Calculated bulk modulus, Young's modulus, Poisson's ratio and Grüneisen parameter of crystals that contain scandium

This table gives bulk modulus, Young's modulus, Poisson's ratio and Grüneisen parameter for 8 crystals that contain scandium. None of these values are measured. They come from PET-OMAD-S calculations carried out in UPET 0.3.1.

```
crystal,structure,bulk modulus (GPa),Young's modulus (GPa),Poisson's ratio,Grüneisen parameter at 300 K
ScZn,CsCl type,75,104.46,0.2674,1.36
Sc4Ag3Rh,Im-3m,99,100.70,0.3309,2.14
ScAu4,I4/m,142,124.93,0.3532,2.89
Sc3ZrRu4,Im-3m,151,157.06,0.3264,1.67
ScIr,CsCl type,164,169.98,0.3273,1.77
ScHfCo4Si4,Cmmm,176,250.19,0.2634,1.59
ScRh3B,Pm-3m,201,243.58,0.2978,1.96
ScHfN2,P4/mmm,226,420.04,0.1902,1.58
```

The Poisson's ratio is highest for ScAu4 (0.3532) and lowest for ScHfN2 (0.1902). Crystals with a larger Grüneisen parameter mostly have a higher Poisson's ratio as well, though this is a tendency and not a strict rule. ScHfCo4Si4 and ScZn go against this trend. ScHfCo4Si4 has the larger Grüneisen parameter of the two (1.59 against 1.36), yet its Poisson's ratio (0.2634) is lower than that of ScZn (0.2674). Although the Grüneisen parameter of ScHfCo4Si4 (1.59) is close to that of ScHfN2 (1.58), their Poisson's ratios differ clearly, at 0.2634 and 0.1902.